### Table of lattice parameter a, density of states near the Fermi level and density for crystals of space group P3m1 that contain antimony

I ran LDA calculations in GPAW 26.7.0 for 16 crystals of space group P3m1 that contain antimony, and the table gives their lattice parameter a, density of states near the Fermi level and density. The mean atomic mass in the table is not a result of the calculations. It follows from the formula of each crystal.

| crystal | a (Å) | DOS within 0.2 eV of the Fermi level (states/eV per atom) | mean atomic mass (u) | density (g/cm³) |
|---|---|---|---|---|
| InAuSb2 | 4.246 | 0.5 | 138.8 | 7.69 |
| LaMn2BiSb | 4.394 | 0.7 | 115.9 | 7.90 |
| GaInSb2 | 4.392 | 0.0 | 107.0 | 5.86 |
| NbSbBr | 3.215 | 0.7 | 98.2 | 7.18 |
| CdSiSb2 | 4.317 | 0.4 | 96.0 | 5.47 |
| In2SbP | 4.310 | 0.1 | 95.6 | 5.54 |
| InBSb2 | 4.000 | 0.2 | 92.3 | 6.29 |
| GaBSb2 | 3.925 | 0.1 | 81.0 | 6.08 |
| Ga2SbAs3 | 3.970 | 0.3 | 81.0 | 5.30 |
| Al2BSb3 | 4.083 | 0.0 | 71.7 | 4.83 |
| AlInSbN | 3.831 | 0.2 | 69.4 | 5.59 |
| GaBSbAs | 3.276 | 0.4 | 69.3 | 6.08 |
| AlSbAsN | 3.896 | 0.3 | 59.4 | 4.97 |
| Al2InSbP2 | 4.044 | 0.1 | 58.7 | 4.08 |
| AlBSbAs | 3.730 | 0.2 | 58.6 | 4.89 |
| B2SbN | 3.144 | 0.2 | 39.3 | 5.72 |

- The largest lattice parameter a in the table belongs to LaMn2BiSb (4.394 Å), the smallest to B2SbN (3.144 Å).
- Crystals with a larger lattice parameter a mostly have a higher mean atomic mass as well.
- Against this trend, Al2InSbP2 has a mean atomic mass of 58.7 u, which is lower than the 98.2 u of NbSbBr, although its lattice parameter a of 4.044 Å is larger than the 3.215 Å of NbSbBr.
- The mean lattice parameter a is 3.624 Å for the 3 crystals that contain nitrogen and 3.992 Å for all other crystals in the table.